For 10 crystals of space group P6_3mc, the table gives the band gaps. These are calculated values, obtained with PW91 in FLEUR. The geometries used here come from an earlier relaxation with PBEsol, not with the method that produced the tabulated values. The mean atomic mass column is derived from the formula and is not a computed property.

```
crystal,band gap (eV),mean atomic mass (u)
HfC,0.0,95.25
HgS,0.0,116.33
CdHgS2,0.2,94.28
SiGe,0.3,50.36
ZrSiC2,0.7,35.83
SnC,0.9,65.36
TiSiC2,1.0,24.99
HfSiC2,1.1,57.65
ZnS,2.2,48.72
SiC,2.3,20.05
```

Looking down the table, you will see that a smaller band gap mostly comes with a higher mean atomic mass, although not in every case. Compare HfSiC2 with ZrSiC2. The mean atomic mass is 57.65 u for HfSiC2 and 35.83 u for ZrSiC2, so HfSiC2 has the higher mean atomic mass. Even so, its band gap is larger: 1.1 eV against 0.7 eV. Consider TiSiC2 1.0 eV, ZrSiC2 0.7 eV, HfSiC2 1.1 eV. Only one element differs between neighbours, moving down a group, and the band gap changes direction along the way.